For 8 point defects in crystals that contain ruthenium, the distance to the site's neighbours, change in volume per atom and density of states near the Fermi level were determined by calculation. The method was PBEsol and the code was VASP 6.6.1.

| crystal | crystal structure | defect | mean distance to neighbours (Å) | change in volume (%) | DOS within 0.4 eV of the Fermi level (states/eV per atom) |
|---|---|---|---|---|---|
| Ru4Mo | P-6m2 | 4.17% Co | 2.648 | -0.7 | 0.94 |
| YRu3B2 | P6/mmm | Hf-doped, cell of 36 atoms | 3.083 | -0.6 | 0.63 |
| RhRu7 | P-6m2 | 3.57% Mn | 2.645 | -0.5 | 0.88 |
| Ti2Al3Ru | I-4m2 | 16.7% Ge | 2.863 | -0.4 | 0.56 |
| AlRu | P4/mmm | Ga-doped, −2.4% biaxial strain in the (001) plane, cell of 32 atoms | 2.553 | 0.1 | 0.70 |
| IrRuO4 | Cmmm | Sb-doped, cell of 24 atoms | 2.009 | 1.7 | 0.49 |
| Al2CoRu | R-3m | 6.25% Sn | 2.588 | 1.7 | 0.60 |
| Al10Cu4Ru | R-3m | 10% Cd | 2.591 | 2.5 | 0.34 |

Across the table, the density of states near the Fermi level spans from 0.34 states/eV per atom in Al10Cu4Ru with 10% Cd up to 0.94 states/eV per atom in Ru4Mo with 4.17% Co. In broad terms, the density of states near the Fermi level tends to be lower where the change in volume per atom is larger. Comparing RhRu7 with 3.57% Mn with Hf-doped YRu3B2 illustrates a departure from the trend. With a change in volume per atom of -0.5 % against -0.6 %, RhRu7 with 3.57% Mn might be expected to follow the pattern, yet its density of states near the Fermi level of 0.88 states/eV per atom is higher than the 0.63 states/eV per atom found for Hf-doped YRu3B2. Averaged over the 4 crystals that contain aluminium, the density of states near the Fermi level is 0.55 states/eV per atom. For the other crystals the mean is 0.73 states/eV per atom.